**Data set: change in volume per atom, substitution energy and distance to the site's neighbours of point defects in crystals that contain molybdenum**

This data set contains 6 point defects in crystals that contain molybdenum. For each, CP2K 2026.2 with optB88-vdW provides the calculated change in volume per atom, substitution energy and distance to the site's neighbours.

```
crystal	crystal structure	defect	change in volume (%)	substitution energy (eV)	mean distance to neighbours (Å)
TaMoS4	P-6m2	I-doped, cell of 24 atoms	2.54	1.50	2.81
W3MoTe2Se6	Pmm2	Sb-doped, cell of 24 atoms	0.00	1.24	2.79
W3MoTe4Se4	Pm	Cl-doped, cell of 24 atoms	-1.98	-1.04	2.68
Nb2WMoS8	Pmm2	In-doped, cell of 24 atoms	2.60	4.31	2.60
WMoTeSe3	Cm	As-doped, cell of 24 atoms	-0.59	1.38	2.55
Mg2MoN2Cl	P-6m2	W-doped, cell of 24 atoms	-0.33	0.09	2.20
```

Cl-doped W3MoTe4Se4 shows the lowest substitution energy (-1.04 eV), while In-doped Nb2WMoS8 shows the highest (4.31 eV). In most cases, a crystal whose substitution energy is higher also has a larger change in volume per atom. The tendency does not hold for As-doped WMoTeSe3 and Sb-doped W3MoTe2Se6. Although As-doped WMoTeSe3 has a higher substitution energy (1.38 eV, against 1.24 eV for Sb-doped W3MoTe2Se6), its change in volume per atom of -0.59 % is smaller than the 0.00 % of Sb-doped W3MoTe2Se6.